A table of films with (111) faces with their surface energy and mean nearest-neighbour distance

In the table, 15 films with (111) faces appear with their surface energy and mean nearest-neighbour distance. Each value was calculated with SevenNet-0 in SevenNet.

```
crystal        crystal structure    film  surface energy (J/m²)  mean nearest-neighbour distance (Å)
CeB6(111)                  Pm-3m  11.9 Å                  1.463                               1.7947
NiSi2(111)              fluorite  12.6 Å                  0.764                               2.3284
Co3W(111)             Cu3Au type   8.3 Å                  2.602                               2.4692
Co3Pt(111)            Cu3Au type   6.2 Å                  1.713                               2.5175
TaCo3(111)            Cu3Au type   6.2 Å                  2.108                               2.5225
Cu(111)                      fcc  16.8 Å                  1.294                               2.5542
W(111)                       bcc  10.0 Å                  4.566                               2.5860
NiMo3(111)            Cu3Au type   8.8 Å                  2.081                               2.6166
AlPt3(111)            Cu3Au type   8.9 Å                  1.300                               2.6850
In8Ag3Au(111)              Pm-3m   7.6 Å                  0.382                               2.8826
Mg2Sn(111)          antifluorite   3.9 Å                  0.560                               2.9179
Au(111)                      fcc  14.2 Å                  0.713                               2.9478
MgCd3(111)            Cu3Au type  10.3 Å                  0.410                               3.1291
SrBi3(111)            Cu3Au type  14.4 Å                  0.205                               3.3976
La3In(111)            Cu3Au type  11.7 Å                  0.487                               3.4673
```

As a rule, though not without exceptions, the crystals with the larger mean nearest-neighbour distance were those with the lower surface energy. For W(111) compared with CeB6(111), the tendency was reversed. The mean nearest-neighbour distance was 2.5860 Å against 1.7947 Å, while the surface energy was 4.566 J/m² against 1.463 J/m², so W(111) had the larger mean nearest-neighbour distance and still the higher surface energy. The comparison of NiMo3(111) and NiSi2(111) gave a further exception. For NiMo3(111) the mean nearest-neighbour distance came out larger, at 2.6166 Å against 2.3284 Å, and the surface energy came out higher, at 2.081 J/m² against 0.764 J/m². The surface energy was highest for W(111) and lowest for SrBi3(111), with values of 4.566 J/m² and 0.205 J/m².